**Computed formation energy and density, crystals of space group Pm**

For each of 8 crystals of space group Pm, the formation energy and density were calculated with PET-MAD-S 1.6 using UPET and are given in the table below.

```
crystal        formation energy (eV/atom)  density (g/cm³)
Si7C9                              0.4469            3.139
Si3C3N8                           -0.2074            3.359
Al2GaIn5Sb2P6                     -0.3482            4.565
NbMo3As4                          -0.3832            8.430
Zr4GeAs7                          -0.9156            6.911
Hf2Te3Se                          -1.1355            7.332
K2GeSnBr6                         -1.3512            3.504
ScAl3N4                           -1.6587            3.328
```

The formation energy is highest for Si7C9, at 0.4469 eV/atom, and lowest for ScAl3N4, at -1.6587 eV/atom. The data give no clear link between the formation energy and the density.